Net spin moment per atom and mean nearest-neighbour distance across crystals of space group P4/mmm

For 8 crystals of space group P4/mmm, the table gives the net spin moment per atom and mean nearest-neighbour distance as calculated with PBE in VASP.

<table>
<tr><th>crystal</th><th>net moment per atom (μB)</th><th>mean nearest-neighbour distance (Å)</th></tr>
<tr><td>Fe9PdPt2</td><td>2.105</td><td>2.63</td></tr>
<tr><td>Co9PdPt2</td><td>1.373</td><td>2.58</td></tr>
<tr><td>Co3NiRu4</td><td>0.659</td><td>2.53</td></tr>
<tr><td>ZnFe2Ge</td><td>0.373</td><td>2.48</td></tr>
<tr><td>Na5NiSO2</td><td>0.111</td><td>2.21</td></tr>
<tr><td>Sr2RuSnO6</td><td>0.205</td><td>2.17</td></tr>
<tr><td>SrCoO2</td><td>0.521</td><td>2.10</td></tr>
<tr><td>La2AlRuO6</td><td>0.077</td><td>2.08</td></tr>
</table>

Crystals with a larger mean nearest-neighbour distance mostly have a larger net spin moment per atom as well. One exception is Na5NiSO2 compared with SrCoO2: a larger mean nearest-neighbour distance (2.21 Å against 2.10 Å), but a smaller net spin moment per atom (0.111 μB against 0.521 μB).